Screening of crystals that contain tellurium by density and volume per atom

For this screening we calculated the density and volume per atom of 11 crystals that contain tellurium using optB88-vdW as implemented in SIESTA 5.4.2, and the results are collected in the table. One column, the mean atomic mass, is simply worked out from the formula rather than calculated.

```
crystal	density (g/cm³)	volume per atom (Å³)	mean atomic mass (u)
WTe2 (R3m)	9.037	26.892	146.35
HgTe (P3_121)	8.633	31.564	164.09
TaTe4 (P4/mcc)	7.353	31.226	138.27
GeBiSbTe4 (Cm)	6.556	33.064	130.54
Bi2Te2ICl (P3m1)	6.332	36.518	139.25
Sn2SbAsTe5 (P3m1)	6.024	32.837	119.12
Ga4Te5Se (R-3m)	6.022	27.460	99.59
GaAsTeSe2 (Cm)	5.540	25.786	86.04
ZrVTe2S2 (P-6m2)	5.530	23.095	76.91
Ba2TeS (P4/mmm)	4.670	38.612	108.58
Zr2TeS3 (P3m1)	4.476	25.120	67.70
```

As a rule, though not without exceptions, a crystal with a higher density in this table also has a higher mean atomic mass. Not every crystal fits, though. GaAsTeSe2 has a density of 5.540 g/cm³ against 4.670 g/cm³ for Ba2TeS, but its mean atomic mass, at 86.04 u, is lower than the 108.58 u of Ba2TeS.

Although the atoms of Ba2TeS are heavier than those of GaAsTeSe2, Ba2TeS is less dense. This comes down to space: the volume per atom is 38.612 Å³ for Ba2TeS and 25.786 Å³ for GaAsTeSe2. Averaged over the 3 crystals that contain sulfur, the density is 4.892 g/cm³. For the others it is 6.937 g/cm³. The highest density belongs to WTe2 and the lowest density to Zr2TeS3, with 9.037 g/cm³ and 4.476 g/cm³ respectively. Calculations like these don't tell us whether all of these crystals can actually be made, and some of them exist only on paper.